### Electron affinity, minimum direct gap and ionisation energy of films with (110) faces

For 11 films with (110) faces, we calculated the electron affinity, minimum direct gap and ionisation energy with PBEsol+D3(BJ) in GPAW, and the results are collected in the table below. Structural relaxation had been carried out beforehand with PBEsol.

| crystal | crystal structure | film | electron affinity (eV) | minimum direct gap (eV) | ionisation energy (eV) |
|---|---|---|---|---|---|
| Na2HF(110) | P4/mmm | 7.0 Å | 0.7 | 3.930 | 4.45 |
| CaGeN2(110) | I-42d | 7.7 Å | 2.6 | 2.029 | 4.59 |
| LiZnP(110) | – | 8 Å, Li at the surface | 2.8 | 1.474 | 4.05 |
| InAs(110) | zinc blende | 10.8 Å | 4.1 | 0.704 | 4.81 |
| GaN(110) | zinc blende | 9.5 Å | 4.2 | 1.744 | 5.87 |
| AlAgS2(110) | I-42d | 6.0 Å | 4.3 | 1.894 | 6.11 |
| MgSiAs2(110) | I-42d | 8.4 Å | 4.3 | 0.884 | 5.18 |
| InCuSe2(110) | I-42d | 8.2 Å | 4.4 | 0.656 | 5.05 |
| AlAs(110) | – | 14 Å, As at the surface | 4.6 | 1.317 | 5.36 |
| Sn3TeSe3S2(110) | – | 8 Å, Te at the surface | 5.0 | 0.410 | 5.39 |
| SnSeS(110) | – | 8 Å, S at the surface | 5.1 | 0.687 | 5.82 |

A larger electron affinity mostly goes together with a smaller minimum direct gap. For AlAgS2(110) and InAs(110), the trend does not hold: the electron affinity is 4.3 eV for AlAgS2(110) and 4.1 eV for InAs(110), whereas the minimum direct gap is 1.894 eV and 0.704 eV, respectively, so the minimum direct gap of AlAgS2(110) is larger.

For the 3 entries that contain selenium, the mean electron affinity is 4.8 eV, against 3.4 eV for the others. SnSeS(110) shows the largest electron affinity in the set, 5.1 eV, and Na2HF(110) the smallest, 0.7 eV.